In this round I calculated defect formation energy and maximum gap near the Fermi level for 9 point defects in crystals that contain molybdenum using the unnamed plane-wave code with rVV10, and I list the values here.

```
crystal       crystal structure                                                      defect  defect formation energy (eV)  max. gap near the Fermi level (eV)
WMo3Te8                    Imm2                  Te vacancy (site 4 of 4), cell of 23 atoms                           2.7                                0.23
W2MoS6                       Cm             W-on-S antisite (site 2 of 6), cell of 36 atoms                           6.0                                0.24
WMoSe4                     Pmma         Se vacancy (next to 2 Mo and 1 W), cell of 23 atoms                           2.9                                0.35
W2Mo2Te5Se2S                 Cm                  Te vacancy (site 5 of 5), cell of 23 atoms                           2.1                                0.30
WMo3S8                    P-6m2            W-on-Mo antisite (site 1 of 2), cell of 48 atoms                           0.2                                0.82
Mo2SBr2                    Cmcm                            S interstitial, cell of 31 atoms                           0.9                                0.97
W2Mo2TeSe7                   Cm                            F interstitial, cell of 25 atoms                          −0.7                                0.68
WMo3Te4Se4                 Imm2  W-on-Mo antisite (next to 3 Se and 3 Te), cell of 24 atoms                           0.5                                0.71
WMo2Te4Se2                P-6m2                            H interstitial, cell of 37 atoms                           0.6                                0.49
```

On the whole, a smaller maximum gap near the Fermi level is mostly found in the crystals whose defect formation energy is higher. The trend fails for the S interstitial in Mo2SBr2 and the F interstitial in W2Mo2TeSe7. The S interstitial in Mo2SBr2 leads in defect formation energy, 0.9 eV to −0.7 eV, and yet its maximum gap near the Fermi level of 0.97 eV is larger than the 0.68 eV of the F interstitial in W2Mo2TeSe7. The S interstitial in Mo2SBr2 comes out with the largest maximum gap near the Fermi level in the table, 0.97 eV, while the smallest maximum gap near the Fermi level, 0.23 eV, belongs to the Te vacancy in WMo3Te8. The defect energies are for atoms exchanged with the pure elements, and all defects are neutral.